**Data set of crystals that contain aluminium with effective hole mass and minimum direct gap**

Listed below are the effective hole mass and minimum direct gap of 12 crystals that contain aluminium, as calculated with PBE in SIESTA. Before these calculations, the crystal structures had been relaxed with LDA. The column for mean atomic mass comes straight from the formula of each crystal, not from the calculations.

```json
[
  {"crystal": "ScAlO3 (R3c)", "hole mass (mₑ)": 1.11, "minimum direct gap (eV)": 4.947, "mean atomic mass (u)": 24},
  {"crystal": "NbAlSiGeO8 (I-4m2)", "hole mass (mₑ)": 2.25, "minimum direct gap (eV)": 3.793, "mean atomic mass (u)": 29},
  {"crystal": "Sc2AlGaO6 (P-6m2)", "hole mass (mₑ)": 1.12, "minimum direct gap (eV)": 3.594, "mean atomic mass (u)": 28},
  {"crystal": "ScAl2GaN4 (P3m1)", "hole mass (mₑ)": 0.91, "minimum direct gap (eV)": 3.033, "mean atomic mass (u)": 28},
  {"crystal": "Sc2AlIn3N6 (C2/m)", "hole mass (mₑ)": 0.48, "minimum direct gap (eV)": 2.686, "mean atomic mass (u)": 45},
  {"crystal": "ScAlInN3 (P3m1)", "hole mass (mₑ)": 0.70, "minimum direct gap (eV)": 2.290, "mean atomic mass (u)": 38},
  {"crystal": "ScAl2InN4 (P3m1)", "hole mass (mₑ)": 0.83, "minimum direct gap (eV)": 1.770, "mean atomic mass (u)": 34},
  {"crystal": "AlGa4As3P2 (R3m)", "hole mass (mₑ)": 0.18, "minimum direct gap (eV)": 1.200, "mean atomic mass (u)": 59},
  {"crystal": "Al4Sb2AsP (Ama2)", "hole mass (mₑ)": 0.24, "minimum direct gap (eV)": 0.965, "mean atomic mass (u)": 57},
  {"crystal": "Sc3AlIn2N6 (C2/m)", "hole mass (mₑ)": 0.31, "minimum direct gap (eV)": 0.902, "mean atomic mass (u)": 40},
  {"crystal": "AlIn4As2P3 (R3m)", "hole mass (mₑ)": 0.14, "minimum direct gap (eV)": 0.763, "mean atomic mass (u)": 73},
  {"crystal": "GaAlSb2 (Cm)", "hole mass (mₑ)": 0.14, "minimum direct gap (eV)": 0.634, "mean atomic mass (u)": 85}
]
```

Crystals with a larger effective hole mass mostly have a larger minimum direct gap as well, though the rule does not hold for every pair. One exception is ScAl2InN4: its effective hole mass is larger than that of Sc2AlIn3N6 (0.83 mₑ against 0.48 mₑ), yet its minimum direct gap is smaller, at 1.770 eV against 2.686 eV. For the crystals that contain oxygen, 3 in number, the mean minimum direct gap is 4.111 eV. The rest come to 1.583 eV. Of all entries, ScAlO3 has the largest minimum direct gap (4.947 eV) and GaAlSb2 the smallest (0.634 eV).